## Calculated ionisation energy and electron affinity of films with (110) faces that contain lead

The following table gives 8 films with (110) faces that contain lead together with their ionisation energy and electron affinity, as obtained from r2SCAN calculations run in VASP 6.6.1. The structures themselves come from an earlier relaxation with PBE, not from the method used for the properties.

| crystal | crystal structure | film | ionisation energy (eV) | electron affinity (eV) |
|---|---|---|---|---|
| Mg4SiPb(110) | – | 10 Å, Si at the surface | 3.46 | 3.33 |
| Mg4SnPb(110) | – | 10 Å, Sn at the surface | 3.72 | 3.39 |
| Mg2Pb(110) | antifluorite | 19.6 Å | 3.73 | 3.69 |
| SnPb2S3(110) | I4/mmm | 11.9 Å | 4.49 | 3.07 |
| PbSe(110) | rock salt | 11.0 Å | 4.61 | 4.27 |
| Pb2SeS(110) | P4/mmm | 12.2 Å | 4.66 | 3.20 |
| PbS(110) | rock salt | 8.5 Å | 4.85 | 3.16 |
| PbTe(110) | rock salt | 18.6 Å | 4.97 | 3.90 |

If you compare the ionisation energy with the electron affinity crystal by crystal, no clear trend appears. The electron affinity ranges from 3.07 eV for SnPb2S3(110) up to 4.27 eV for PbSe(110).